Values of band gaps in crystals that contain zinc

Below are calculated band gaps for 12 crystals that contain zinc. The values come from PBE+U calculations run in VASP 6.6.1. Geometries were taken from a prior relaxation with r2SCAN. The mean atomic mass follows directly from the composition and is not a calculated quantity.

| crystal | band gap (eV) | mean atomic mass (u) |
|---|---|---|
| Mg3Zn2O5 (C2/m) | 3.2 | 28.4 |
| CaZnO2 (I4_1/amd) | 2.7 | 34.4 |
| MgZnO2 (I4_1/amd) | 2.6 | 30.4 |
| ZnGa2Se4 (I-4) | 1.6 | 74.4 |
| Mg3Zn2HgSe2S4 (Cm) | 1.4 | 57.5 |
| Mg2Zn3HgS6 (P3m1) | 1.2 | 53.1 |
| Zn5Te2Se3 (Imm2) | 1.1 | 81.9 |
| Zn3Be2HgS6 (P3m1) | 1.1 | 50.6 |
| Zn5HgSe2S4 (Cm) | 1.0 | 67.8 |
| Zn3Cd2HgS6 (P3m1) | 1.0 | 67.8 |
| Zn2Cd3Se2S3 (R3m) | 0.8 | 72.2 |
| ZnHgS2 (P6_3mc) | 0.5 | 82.5 |

The band gap ranges from 0.5 eV for ZnHgS2 to 3.2 eV for Mg3Zn2O5. Band gap and mean atomic mass mostly move in opposite directions in this set.

The trend does not hold for ZnGa2Se4 compared with Zn3Be2HgS6. With a band gap of 1.6 eV against 1.1 eV, ZnGa2Se4 still has the higher mean atomic mass, 74.4 u against 50.6 u. Averaged over the 3 crystals that contain oxygen, the band gap is 2.8 eV, against 1.1 eV for the rest.